Comparison of crystals of space group Cm by effective electron mass, volume per atom and band gap

We calculate effective electron mass, volume per atom and band gap for 10 crystals of space group Cm with PBE+D3(BJ), using CP2K, and list them below. Unlike the other values, the mean atomic mass follows directly from the formula.

| crystal | electron mass (mₑ) | mean atomic mass (u) | volume per atom (Å³) | band gap (eV) |
|---|---|---|---|---|
| GaAlSb2 | 0.050 | 85.1 | 29.190 | 0.3 |
| Zn3CdTe2SeS | 0.090 | 84.3 | 26.200 | 0.7 |
| Al4Sb2AsP | 0.137 | 57.2 | 25.240 | 0.5 |
| Al3In2As4P | 0.079 | 64.1 | 24.434 | 1.0 |
| AlAgBr2Cl2 | 0.340 | 60.9 | 24.336 | 2.3 |
| Ga2AsP | 0.063 | 61.3 | 21.625 | 1.0 |
| Li3PSe3S | 1.075 | 40.1 | 20.991 | 1.9 |
| Al2Ga3InN6 | 0.195 | 38.5 | 11.888 | 1.8 |
| AlGaIn2O6 | 0.215 | 42.2 | 11.597 | 1.6 |
| AlGa3O6 | 0.266 | 33.2 | 10.586 | 2.5 |

- Sorting by mean atomic mass roughly sorts by volume per atom too: the higher the mean atomic mass, the larger the volume per atom, on the whole.
- Exceptions exist, among them Ga2AsP and Al4Sb2AsP. The mean atomic mass of Ga2AsP is higher (61.3 u versus 57.2 u), while its volume per atom is smaller (21.625 Å³ versus 25.240 Å³).
- Of all entries, GaAlSb2 has the largest volume per atom, 29.190 Å³, and AlGa3O6 the smallest, 10.586 Å³.
- The 5 crystals that contain gallium have a mean volume per atom of 16.977 Å³, the rest 24.240 Å³.